This table covers 16 crystals that contain bismuth. It shows minimum optical phonon frequency and maximum zone-centre phonon frequency without LO shift. Each value is a PET-OMat-S result from UPET.

| crystal | structure | min. optical phonon at Γ (cm⁻¹) | max. phonon at Γ, no LO shift (cm⁻¹) |
|---|---|---|---|
| Mg2VBiN4 | I-4m2 | -375.92 | 520 |
| MnFeBi2O6 | R3 | -375.75 | 545 |
| ScRu2BiO6 | P4/mmm | -245.43 | 869 |
| SnPbBi2O6 | P4/mmm | -197.54 | 557 |
| YSc8Ga2BiN12 | C2/m | -190.36 | 641 |
| GeBi2Te2Se2 | I-4m2 | -121.05 | 140 |
| NiSnBi2O8 | C2/m | -115.71 | 619 |
| LiCo4Bi2P | P4/mmm | -85.15 | 413 |
| Bi2AsSeCl | I-4m2 | -81.25 | 206 |
| SrBi2 | Cmcm | -40.89 | 124 |
| MgZn5Bi4 | P-42m | -37.03 | 193 |
| In2Co3Cu3Bi2 | Pmm2 | 12.22 | 254 |
| Bi2Sb2Te3Se3 | Cm | 33.13 | 173 |
| Cu2AgBi | F-43m | 49.88 | 112 |
| GaRu2Bi | P2_1 | 60.91 | 229 |
| BiAs | R3m | 107.39 | 137 |

BiAs has the highest minimum optical phonon frequency in the table, at 107.39 cm⁻¹. Mg2VBiN4 has the lowest minimum optical phonon frequency, at -375.92 cm⁻¹. Minimum optical phonon frequency and maximum zone-centre phonon frequency without LO shift tend to move in opposite directions. Where the minimum optical phonon frequency is higher, the maximum zone-centre phonon frequency without LO shift is mostly lower. Take In2Co3Cu3Bi2 and GeBi2Te2Se2. In2Co3Cu3Bi2 has the higher minimum optical phonon frequency, 12.22 cm⁻¹ against -121.05 cm⁻¹. But its maximum zone-centre phonon frequency without LO shift is higher, 254 cm⁻¹ against 140 cm⁻¹. Group the crystals by whether they contain oxygen. There are 4 that do, with a mean minimum optical phonon frequency of -233.61 cm⁻¹. The others have a mean of -55.68 cm⁻¹. Read negative values in the table as imaginary frequencies. When one appears, the structure cannot be stable in this arrangement.